Crystals of space group Cm that contain sulfur, mean nearest-neighbour distance, lattice parameter c and band gap

For 6 crystals of space group Cm that contain sulfur I calculated the mean nearest-neighbour distance, lattice parameter c and band gap with SCAN+rVV10, running the calculations in VASP. The table lists the results.

```
crystal      mean nearest-neighbour distance (Å)  c (Å)  band gap (eV)
MgCu2SiSe3S                               2.2696   6.60           1.46
Mg4TeS3                                   2.4823   7.14           2.43
Mg4Te3S                                   2.6183   7.62           2.38
Mg2TeS                                    2.5361   7.36           2.47
Li2MgSiSe3S                               2.2976   6.85           2.98
MgAu2SiSe3S                               2.2995   6.76           0.49
```

Of all the crystals here, Mg4Te3S has the largest lattice parameter c (7.62 Å) and MgCu2SiSe3S the smallest lattice parameter c (6.60 Å). I see a tendency for crystals with a larger lattice parameter c to have a larger mean nearest-neighbour distance too, with some exceptions. This does not hold for Li2MgSiSe3S and MgAu2SiSe3S: Li2MgSiSe3S has the larger lattice parameter c of the two, 6.85 Å against 6.76 Å, and still the smaller mean nearest-neighbour distance, 2.2976 Å against 2.2995 Å. Of the crystals in the table, 3 contain selenium. Their mean lattice parameter c is 6.74 Å, while the others average 7.37 Å.